## Calculated elastic constant C12 and Young's modulus of crystals of space group F-43m

I calculated elastic constant C12 and Young's modulus for 13 crystals of space group F-43m with PET-OMat-S, using UPET. The results are collected in the table below.

```
crystal    C12 (GPa)  Young's modulus (GPa)
ErScGaAu        69.9                  58.01
MnFeCoSn       136.8                 185.16
ErYZnCd         43.7                  71.02
SiGe5N8        141.7                 409.13
LiMgPtSn        75.0                  91.77
AlCoAgIr       162.2                  78.48
BaInCuH6        34.9                  66.49
LiTlCuAu        61.4                  47.39
AlCoCuIr       172.6                 176.18
YNbFe4          88.3                 128.92
BaTiCuH6        46.1                  37.56
TiSiO4         100.5                  73.31
LaScCrGa6       36.6                  39.37
```

The elastic constant C12 and the Young's modulus tend to rise together: a higher elastic constant C12 usually comes with a higher Young's modulus. This does not hold for BaTiCuH6 and BaInCuH6. Although BaTiCuH6 has the higher elastic constant C12 (46.1 GPa against 34.9 GPa), its Young's modulus of 37.56 GPa is lower than that of BaInCuH6, 66.49 GPa.